### Computed ionisation energy and band gap of selected films that contain germanium

The table below lists the ionisation energy and band gap of 8 films that contain germanium, as calculated with PBE in CP2K 2026.2. The crystal structures had been relaxed with LDA before these calculations were performed.

```
crystal        crystal structure             film  ionisation energy (eV)  band gap (eV)
MgGeO3(11-20)                R-3            7.4 Å                    6.96           2.77
Ge3N4(0001)               P6_3/m            4.6 Å                    6.09           0.49
Si2GeN4(010)              P2_1/m            7.4 Å                    5.84           1.05
Si2GeSn(100)                Pmma  4.0 Å, H-capped                    4.70           1.24
GeSn(10-10)             wurtzite  7.4 Å, H-capped                    4.57           0.90
Si2GeC(11-20)               P3m1            6.8 Å                    4.57           0.16
Si3Ge2C(100)               I-4m2            3.6 Å                    4.45           0.20
Mg4SiGe(101)              P4/mmm           14.5 Å                    3.24           0.34
```

In general, a higher ionisation energy goes together with a larger band gap in this set, although the relation is not strict. The tendency does not hold for Ge3N4(0001) and Si2GeSn(100). With an ionisation energy of 6.09 eV, Ge3N4(0001) exceeds Si2GeSn(100) (4.70 eV) in this respect, but its band gap of 0.49 eV is smaller than that of Si2GeSn(100), which is 1.24 eV. Separating the 5 crystals that contain silicon from the others gives mean band gap values of 0.60 eV and 1.39 eV respectively.